## Calculated electron affinity, ionisation energy, minimum direct gap and mean nearest-neighbour distance of films that contain mercury

The table covers 18 films that contain mercury. Its columns give the electron affinity, ionisation energy, minimum direct gap and mean nearest-neighbour distance. Every value comes from a calculation with PBEsol in Quantum ESPRESSO.

```
crystal	crystal structure	film	electron affinity (eV)	ionisation energy (eV)	minimum direct gap (eV)	mean nearest-neighbour distance (Å)
Cu2HgI4(101)	I-42m	5.4 Å	3.908	5.298	1.390	2.53
HgS(110)	zinc blende	10.4 Å	5.037	5.500	0.464	2.50
HgTe(10-10)	wurtzite	8.0 Å	4.237	4.887	0.650	2.76
ZnBeHgTe3(010)	Cm	4.3 Å	3.451	5.303	1.859	2.46
HgCdTe2(11-20)	P3m1	4.6 Å	3.465	5.362	1.897	2.74
Cd3HgTe4(010)	Cm	9.2 Å	3.948	5.307	1.359	2.77
ScGaHgO4(11-20)	R3m	8.3 Å	4.581	6.142	1.629	1.98
Hg2TeS(11-20)	R3m	8.8 Å	4.506	5.163	0.657	2.56
HgGeSb2(11-20)	R3m	4.5 Å	4.410	4.839	0.503	2.61
Hg5Te4Se(010)	Cm	6.8 Å	4.254	4.960	0.706	2.72
CaHgI2F2(11-20)	R-3m	5.9 Å	3.974	6.133	2.324	2.40
Cd2HgSe2S(100)	Imm2	6.4 Å	4.411	5.537	1.126	2.55
CdHgS2(11-20)	P3m1	4.2 Å	4.021	5.866	1.845	2.44
KHgSb(11-20)	P6_3/mmc	9.6 Å	3.150	3.931	0.780	2.94
Cd2Hg3Te3Se2(100)	Imm2	6.8 Å	4.216	5.012	0.796	2.69
CdHg4Te5(11-20)	R3m	4.6 Å	3.683	5.071	1.388	2.75
Cd3HgTe3Se(11-20)	R3m	6.8 Å	3.983	5.229	1.246	2.72
Hg3Te2Se(11-20)	P3m1	4.5 Å	3.884	5.091	1.207	2.67
```

The mean nearest-neighbour distance tends to fall as the ionisation energy rises. It is mostly smaller where the ionisation energy is higher. Cd3HgTe4(010) and HgGeSb2(11-20) break the tendency. With 5.307 eV, the ionisation energy of Cd3HgTe4(010) is higher than the 4.839 eV of HgGeSb2(11-20). Its mean nearest-neighbour distance, 2.77 Å, is larger than the 2.61 Å of HgGeSb2(11-20).

The mean nearest-neighbour distance is largest for KHgSb(11-20) and smallest for ScGaHgO4(11-20). The values are 2.94 Å and 1.98 Å. Compare ScGaHgO4(11-20) and CaHgI2F2(11-20). Their ionisation energy is close, at 6.142 eV and 6.133 eV. Their mean nearest-neighbour distance is far apart, at 1.98 Å and 2.40 Å.